## Band gap, electron affinity and ionisation energy of films with (010) faces that contain germanium

Listed below are 12 films with (010) faces that contain germanium. Their band gap, electron affinity and ionisation energy were calculated in VASP with HSE06. Before these calculations, all structures were relaxed with PBEsol.

```
crystal,crystal structure,film,band gap (eV),electron affinity (eV),ionisation energy (eV)
TiGeO4(010),Cmmm,9.6 Å,2.3,6.3,8.56
SiGe3Cl(010),–,"13 Å, H-capped, Cl at the surface",1.0,5.3,6.23
SiGeO4(010),Cmmm,12.3 Å,3.9,5.0,8.97
Cu2GeS3(010),Cc,16.7 Å,1.4,4.4,5.78
GeSnTe2(010),Cm,6.5 Å,0.6,4.1,4.67
Ge2TeS(010),Cm,6.0 Å,0.9,4.0,4.97
GeSnSb2Te5(010),Cm,12.2 Å,0.9,3.9,4.82
Ge3Sn2Te3Se2(010),Cm,8.3 Å,1.0,3.8,4.78
Ge3TeSeS(010),Cm,4.0 Å,1.5,3.7,5.26
SiGe3(010),Imm2,"19.6 Å, H-capped",0.9,3.7,4.58
SiGe(010),Imm2,"6.5 Å, H-capped",1.5,3.5,4.99
Si2Ge3Sn(010),Cm,"8.1 Å, H-capped",1.8,3.1,4.96
```

The largest band gap belongs to SiGeO4(010) at 3.9 eV, the smallest band gap to GeSnTe2(010) at 0.6 eV. On the whole, the higher the ionisation energy, the larger the band gap.

An exception is SiGe3Cl(010): its ionisation energy is higher than that of Si2Ge3Sn(010) (6.23 eV against 4.96 eV), yet its band gap is smaller (1.0 eV against 1.8 eV). Crystals that contain tellurium (5 of them) average 1.0 eV in band gap, against 1.8 eV for the others.